# Calculated band gaps for crystals that contain bromine

For 15 crystals that contain bromine, the band gaps were calculated with PW91, using GPAW, and are collected in the following table. The calculations were done on structures that had previously been relaxed with PBE. The mean atomic mass is not a result of the calculations but follows directly from the formula.

```
crystal,structure,mean atomic mass (u),band gap (eV)
Pb2SbBr,P4/mmm,154.02,0.0
Cs2SnI4Br2,Imm2,116.88,0.5
CuAu2Br2Cl,P3m1,108.79,0.0
SnIBr,P4/nmm,108.50,1.3
CdIBr,P4/nmm,106.40,0.0
MgPb2Br6,P-3m1,102.01,2.7
SrIBr,P4/nmm,98.14,3.1
PdPtBr8,Imm2,94.07,0.0
AgBr,rock salt,93.89,0.6
Cu3AuBr4,I4/mmm,88.40,0.0
BaCu2PBr,I4mm,75.06,0.2
Na3AuBr4,I4/mmm,73.19,0.5
Li3AuBr4,I4/mmm,67.18,0.0
PBrF4,P4/nmm,31.14,2.3
Li6Br3N,I4/m,29.54,2.2
```

The mean atomic mass is almost equal for SnIBr (108.50 u) and CdIBr (106.40 u), whereas the band gap differs clearly, at 1.3 eV against 0.0 eV. No clear relation between the mean atomic mass and the band gap can be seen in this table. The 4 crystals that contain gold have a mean band gap of 0.1 eV, and the others one of 1.2 eV. Band gaps calculated with PW91 are usually smaller than measured ones.